For 8 crystals that contain titanium, formation energy, net spin moment per atom and volume per atom were calculated with PBE in GPAW and are tabulated below. Only the mean atomic mass is not a calculated quantity, as it is set by the formula. The densities are probably slightly too low, as PBE usually gives volumes slightly larger than measured. These calculations say nothing about whether all of the crystals can be made. Some are known only on paper.

| crystal | formation energy (eV/atom) | net moment per atom (μB) | volume per atom (Å³) | mean atomic mass (u) |
|---|---|---|---|---|
| Ti5TaC4 (P3m1) | -0.6757 | 0.07 | 12.539 | 46.8 |
| Ti3VO8 (Cm) | -2.8413 | 0.08 | 12.129 | 26.9 |
| CeTi2Si2Sb (P4mm) | -0.4135 | 0.14 | 20.612 | 69.0 |
| YTiO3 (R-3c) | -3.1289 | 0.20 | 11.756 | 37.0 |
| TiCoCuRu (P4mm) | -0.1310 | 0.28 | 13.121 | 67.9 |
| Ti2TaCo8Mo (P3m1) | -0.1968 | 0.41 | 12.368 | 70.3 |
| Ti2Nb2Co5Ni (P4/mmm) | -0.1774 | 0.43 | 13.284 | 63.5 |
| TiHI (P6_3/mmc) | -0.0790 | 0.67 | 24.874 | 58.6 |

Values of volume per atom run from 11.756 Å³ (YTiO3) up to 24.874 Å³ (TiHI). Where the volume per atom is larger, the formation energy is usually higher too. An exception: CeTi2Si2Sb has the larger volume per atom (20.612 Å³ against 13.121 Å³ for TiCoCuRu) but a lower formation energy (-0.4135 eV/atom against -0.1310 eV/atom). The volume per atom of Ti3VO8 (12.129 Å³) is close to that of Ti2TaCo8Mo (12.368 Å³), while the formation energies differ clearly (-2.8413 eV/atom and -0.1968 eV/atom).